The table below lists the longitudinal speed of sound, Young's modulus, elastic constant C33 and formation energy of 12 crystals of space group P4/mmm. All values were calculated with PET-OMAD-S in UPET.

\begin{tabular}{lrrrr}
\hline
crystal & longitudinal speed of sound (km/s) & Young's modulus (GPa) & C33 (GPa) & formation energy (eV/atom) \\
\hline
GaAuBi2 & 2.6 & 23.59 & 75 & 0.077 \\
TiAlW2 & 4.7 & 158.53 & 349 & 0.075 \\
NbW3 & 4.8 & 260.51 & 392 & -0.031 \\
TiRu5W4 & 5.4 & 302.56 & 419 & -0.043 \\
Li6MgZn & 4.6 & 21.58 & 23 & -0.047 \\
TaNbRu2 & 5.2 & 205.44 & 325 & -0.258 \\
Ti2TaAl5 & 6.2 & 182.03 & 192 & -0.341 \\
InPt5P & 4.2 & 168.26 & 319 & -0.457 \\
TiTa2Ru3 & 5.1 & 198.87 & 301 & -0.459 \\
LiZnPt2 & 3.9 & 153.26 & 212 & -0.527 \\
NbAl2Ru3 & 6.4 & 292.96 & 385 & -0.602 \\
ScHfRu2 & 4.9 & 192.12 & 308 & -0.692 \\
\hline
\end{tabular}

For TiRu5W4, the Young's modulus is highest in the table, at 302.56 GPa. For Li6MgZn, it is lowest, at 21.58 GPa. When the crystals are compared in pairs, the one with the higher Young's modulus usually also has the higher elastic constant C33.

An exception to this tendency is formed by TiTa2Ru3 and TiAlW2. The Young's modulus of TiTa2Ru3 is higher (198.87 GPa against 158.53 GPa), yet its elastic constant C33 (301 GPa) is lower than that of TiAlW2 (349 GPa). If only the 5 crystals that contain ruthenium are considered, a mean Young's modulus of 238.39 GPa is obtained, compared with 138.25 GPa for the remaining crystals.